Crystals that contain tin: minimum direct gaps

For 15 crystals that contain tin we calculated the minimum direct gaps with HSE06, using VASP, and collected the results in the table below. All crystal structures were first relaxed with r2SCAN+D3(BJ), and the calculations were then done on those structures. No calculation went into the mean atomic mass. It is derived from the formula of each crystal.

```
crystal,mean atomic mass (u),minimum direct gap (eV)
SnO2 (CdI2 type),50.24,3.6
MgSnO3 (P4mm),38.20,3.0
MgSn3O4 (I4mm),55.55,2.3
PtSnS4 (P2/m),73.67,2.3
HfSnSe2S2 (P3m1),86.54,2.2
Sn3Se4S2 (P3m1),81.79,1.7
Sn2Se3S (P2/m),84.40,1.6
Sn3Se5S (Cm),87.01,1.5
GeSnSeS3 (P3m1),61.08,1.4
Hf4TiSnS12 (P-1),70.29,1.3
Pt3SnSe8 (C2/m),111.31,1.0
ZrSn3Se8 (P-3m1),89.93,0.9
PtSnTe2S2 (P2/m),105.52,0.7
HgSnSe2 (R3m),119.31,0.7
GeSnBi4Se8 (Cm),118.50,0.2
```

As a rule, the minimum direct gap is smaller where the mean atomic mass is higher. This is a tendency, not a strict law. HfSnSe2S2 and GeSnSeS3 are an example where the tendency fails: the mean atomic mass of HfSnSe2S2 is higher (86.54 u against 61.08 u), and still its minimum direct gap, 2.2 eV, is larger than the 1.4 eV found for GeSnSeS3. Sn2Se3S and Hf4TiSnS12 also go against the tendency. The mean atomic mass of Sn2Se3S is 84.40 u and that of Hf4TiSnS12 is 70.29 u, while their minimum direct gaps are 1.6 eV and 1.3 eV, so the minimum direct gap of Sn2Se3S is larger.

Whether all of these crystals can be made is not something these calculations show. A few of them exist only on paper.